# Results for crystals that contain titanium: elastic constant C11, elastic constant C33 and Young's modulus

For 10 crystals that contain titanium, the elastic constant C11, elastic constant C33 and Young's modulus were calculated with PBEsol, using GPAW 26.7.0, and are summarised in the table.

| crystal | structure | C11 (GPa) | C33 (GPa) | Young's modulus (GPa) |
|---|---|---|---|---|
| TiAl5Co | P4/mmm | 241.15 | 238.54 | 195.70 |
| TiMoSi2 | P-6m2 | 231.71 | 340.02 | 226.89 |
| TiSnC2 | P-4m2 | 269.37 | 201.56 | 142.59 |
| TiSi3C4 | P3m1 | 417.29 | 409.76 | 249.38 |
| TiO2 | P4_2/mnm | 277.96 | 497.94 | 285.59 |
| TiSiC2 | P6_3mc | 343.19 | 244.93 | 199.84 |
| TiO2 | rutile | 278.01 | 497.93 | 285.62 |
| TiNbRu2 | P4/mmm | 381.11 | 338.29 | 243.52 |
| TiS | I4_1md | 307.23 | 261.85 | 274.73 |
| Ti3MoC4 | I4/mmm | 650.57 | 636.84 | 522.56 |

Of the crystals listed, Ti3MoC4 has the highest elastic constant C33, at 636.84 GPa, and TiSnC2 the lowest, at 201.56 GPa. A general tendency is seen: as the elastic constant C33 becomes higher, the Young's modulus mostly becomes higher too. An exception is seen for TiMoSi2 and TiS: TiMoSi2 has the higher elastic constant C33 of the two (340.02 GPa against 261.85 GPa), yet its Young's modulus is lower (226.89 GPa against 274.73 GPa).